### Crystals of space group R-3c that contain oxygen: computed lattice parameter c, minimum direct gap and mean nearest-neighbour distance

The following lattice parameter c, minimum direct gap and mean nearest-neighbour distance of 12 crystals of space group R-3c that contain oxygen were calculated with Quantum ESPRESSO at the LDA level.

| crystal | c (Å) | minimum direct gap (eV) | mean nearest-neighbour distance (Å) |
|---|---|---|---|
| W2Pb3O9 | 13.5002 | 2.9 | 2.0289 |
| Ca3W2O9 | 12.9525 | 3.2 | 2.0055 |
| Ga2O3 | 13.3230 | 3.3 | 1.9146 |
| Sr3W2O9 | 13.2417 | 3.3 | 2.0413 |
| Ba3W2O9 | 13.6637 | 3.5 | 2.0732 |
| InBO3 | 15.1842 | 3.6 | 1.5266 |
| LaAlO3 | 12.9536 | 3.9 | 2.0035 |
| ScBO3 | 14.9941 | 4.3 | 1.5184 |
| GaBO3 | 13.9903 | 4.5 | 1.4932 |
| MgCO3 | 14.6044 | 5.6 | 1.4398 |
| AlBO3 | 13.5812 | 5.9 | 1.4813 |
| Al2O3 | 12.9168 | 6.3 | 1.8486 |

Al2O3 has the largest minimum direct gap in the table (6.3 eV), and W2Pb3O9 has the smallest minimum direct gap (2.9 eV). In general, the minimum direct gap is smaller where the mean nearest-neighbour distance is larger. Ba3W2O9 and Ca3W2O9 go against this tendency: Ba3W2O9 has the larger mean nearest-neighbour distance (2.0732 Å against 2.0055 Å), yet its minimum direct gap is larger (3.5 eV against 3.2 eV). The comparison of Al2O3 with GaBO3 gives one more exception. Although Al2O3 has the larger mean nearest-neighbour distance of the two, 1.8486 Å against 1.4932 Å, its minimum direct gap of 6.3 eV is larger than the 4.5 eV found for GaBO3. Along AlBO3 5.9 eV, GaBO3 4.5 eV, InBO3 3.6 eV, where only one element changes down its group, the minimum direct gap falls at each step.